The following table gives calculated mean nearest-neighbour distance, minimum optical phonon frequency and Poisson's ratio for 9 crystals of space group P4mm. The calculations used PBEsol as implemented in VASP.

| crystal | mean nearest-neighbour distance (Å) | min. optical phonon at Γ (cm⁻¹) | Poisson's ratio |
|---|---|---|---|
| CsTlICl | 3.182 | 21 | 0.345 |
| TaNbW2 | 2.759 | 120 | 0.321 |
| SrMg2N2 | 2.151 | 59 | 0.326 |
| BaTaNO2 | 2.133 | 124 | 0.232 |
| Pt2SiGe | 2.477 | 84 | 0.331 |
| Li2Cu2TeSe | 2.599 | 50 | 0.316 |
| CuAgIrRu | 2.623 | 97 | 0.289 |
| NaTi2BiO6 | 1.959 | 67 | 0.317 |
| Nb2W2CN | 2.157 | 125 | 0.266 |

The minimum optical phonon frequency is highest for Nb2W2CN, with 125 cm⁻¹, and lowest for CsTlICl, with 21 cm⁻¹. As the Poisson's ratio increases, the minimum optical phonon frequency tends to decrease. Take Pt2SiGe and Li2Cu2TeSe. The Poisson's ratio of Pt2SiGe is higher, 0.331 against 0.316, but its minimum optical phonon frequency, 84 cm⁻¹, is higher than that of Li2Cu2TeSe, 50 cm⁻¹. A close match in Poisson's ratio between TaNbW2 (0.321) and NaTi2BiO6 (0.317) does not extend to the minimum optical phonon frequency, which is 120 cm⁻¹ and 67 cm⁻¹ respectively. Such calculations leave open whether each of these crystals can be synthesized. Some of them have been described only theoretically.